### Selected films with (11-20) faces: calculated band gap, ionisation energy and electron affinity

The 10 films with (11-20) faces below are listed with their band gap, ionisation energy and electron affinity, computed by r2SCAN in the unnamed plane-wave code. The geometries were taken from a prior relaxation with PBEsol.

```
crystal           crystal structure    film  band gap (eV)  ionisation energy (eV)  electron affinity (eV)
In2SbAs(11-20)                  R3m  11.1 Å            0.8                    4.88                     4.1
Zn4CdS5(11-20)                  R3m   3.8 Å            3.0                    6.29                     3.3
Ga4SbAsP2(11-20)                R3m   4.0 Å            1.9                    5.48                     3.6
Mg3ZnO4(11-20)                 R-3m   6.0 Å            2.0                    4.95                     2.9
MgZn2CdS4(11-20)               P3m1   5.9 Å            3.0                    6.33                     3.3
ScGaO3(11-20)                   R3c  10.3 Å            3.8                    7.24                     3.4
MgZnO2(11-20)                  P3m1   8.2 Å            2.5                    5.78                     3.3
Zn2CdHgS4(11-20)               P3m1   7.9 Å            2.2                    6.19                     4.0
Pb3TeSeS(11-20)                P3m1  10.9 Å            0.8                    4.67                     3.9
AlAuTe2(11-20)                 P3m1   4.4 Å            2.2                    5.72                     3.5
```

A higher ionisation energy mostly goes with a larger band gap in these crystals. A deviation: Ga4SbAsP2(11-20) has ionisation energy 5.48 eV and band gap 1.9 eV, while Mg3ZnO4(11-20) has ionisation energy 4.95 eV and band gap 2.0 eV. Although the ionisation energy of Ga4SbAsP2(11-20) is higher, its band gap is smaller. Extremes of ionisation energy: maximum 7.24 eV (ScGaO3(11-20)), minimum 4.67 eV (Pb3TeSeS(11-20)). The 3 crystals that contain cadmium have a mean ionisation energy of 6.27 eV, the remaining ones 5.53 eV.